Calculated density and Debye temperature for crystals of space group P-3m1

Calculations with PET-OMAD-S in UPET provide the density and Debye temperature of 10 crystals of space group P-3m1, which are given in the table below.

```
crystal,density (g/cm³),elastic Debye temperature (K)
Y3Mg2In,4.574,237.59
CaCd2As2,5.870,259.83
V2C,5.970,580.75
LiMg2Ag3,6.196,228.70
YGa2N3,6.790,503.76
NbSnC2,6.795,410.51
La3ZnAg2,7.369,111.95
Al3Rh2Ru,8.213,518.14
Sc3Au2Pt,10.949,249.36
Hf4Ti2CN5,11.373,531.77
```

Hf4Ti2CN5 shows the highest density in the table (11.373 g/cm³), while the lowest belongs to Y3Mg2In (4.574 g/cm³). The density does not follow the Debye temperature in any evident way here.